Here we have calculated the Young's modulus, longitudinal speed of sound and elastic constant C12 for 8 crystals that contain lithium, using PET-OMAD-S as the method and UPET as the program, and collected the results in a table. We should keep in mind that the mean atomic mass is fixed by the formula and is therefore not a calculated result.

```
crystal	Young's modulus (GPa)	longitudinal speed of sound (km/s)	C12 (GPa)	mean atomic mass (u)
LiBi6Se8 (R-3)	35	2.63	22	126
Li3Sb (Fm-3m)	55	4.26	27	36
Li2AlPt (F-43m)	99	4.34	74	59
Na2LiInP2 (P-4m2)	61	4.79	11	38
LiYS2 (R-3m)	77	5.22	32	40
Li2HfMoO6 (R3)	169	5.74	51	38
LiAlS2 (I-42d)	56	5.98	29	25
LiGaO2 (R-3m)	190	6.73	98	27
```

Of all the crystals listed, LiGaO2 has the highest elastic constant C12 (98 GPa) and Na2LiInP2 the lowest (11 GPa). The elastic constant C12 and the Young's modulus generally go up together here: where the elastic constant C12 is higher, the Young's modulus is usually higher too. Not every pair follows the trend, however. Li3Sb has a higher elastic constant C12 than Na2LiInP2, with 27 GPa compared with 11 GPa, but its Young's modulus of 55 GPa is lower than the 61 GPa of Na2LiInP2.